### Minimum direct gaps of selected crystals of space group I-4 that contain oxygen

Calculated values of minimum direct gaps are tabulated for 10 crystals of space group I-4 that contain oxygen. The method is PBE0@PBE and the program GPAW. Before these calculations, the structures were relaxed with PBE. Unlike the other columns, the mean atomic mass comes directly from the formula.

| crystal | mean atomic mass (u) | minimum direct gap (eV) |
|---|---|---|
| HfSnO4 | 60 | 6.2 |
| ZrHfGe2O8 | 45 | 6.7 |
| ZrHfSiGeO8 | 42 | 7.0 |
| SnSiO4 | 35 | 5.9 |
| SnCO4 | 32 | 5.6 |
| AlAsO4 | 28 | 7.0 |
| SiGeO4 | 27 | 7.4 |
| AlPO4 | 20 | 8.2 |
| SiO2 | 20 | 8.2 |
| AlNO4 | 17 | 9.1 |

Of all the entries, AlNO4 has the largest minimum direct gap, at 9.1 eV. The smallest is that of SnCO4, at 5.6 eV. On the whole, the minimum direct gap is smaller where the mean atomic mass is higher. ZrHfGe2O8 and SnCO4 go against this: ZrHfGe2O8 has the higher mean atomic mass (45 u against 32 u), yet its minimum direct gap is larger (6.7 eV against 5.6 eV). Along AlNO4 9.1 eV, AlPO4 8.2 eV, AlAsO4 7.0 eV, where one element moves down its group, the minimum direct gap falls throughout. Averaged over the 3 crystals that contain tin, the minimum direct gap is 5.9 eV, against 7.7 eV for the rest.